### Calculated electron affinity and band gap for films that contain barium

We ran HSEsol calculations in VASP on 6 films that contain barium, and the table shows the resulting electron affinity and band gap. These calculations start from structures that had already been relaxed with PBE.

| crystal | crystal structure | film | electron affinity (eV) | band gap (eV) |
|---|---|---|---|---|
| BaMgAg2O4(001) | – | 9 Å, Mg at the surface | 4.425 | 1.891 |
| BaSnF6(11-20) | R-3 | 11.4 Å | 3.799 | 7.193 |
| BaSrH4(101) | P4/mmm | 10.6 Å | 2.486 | 2.174 |
| BaYbPBr(11-20) | R3m | 8.9 Å | 2.025 | 1.829 |
| BaCl2(110) | fluorite | 7.7 Å | 1.215 | 5.715 |
| Ba2Sr3O5(001) | – | 13 Å, Ba at the surface | 1.033 | 2.174 |

Of all the crystals in the table, BaMgAg2O4(001) has the largest electron affinity at 4.425 eV, while Ba2Sr3O5(001) has the smallest at 1.033 eV. No clear trend links the electron affinity to the band gap in the data shown here.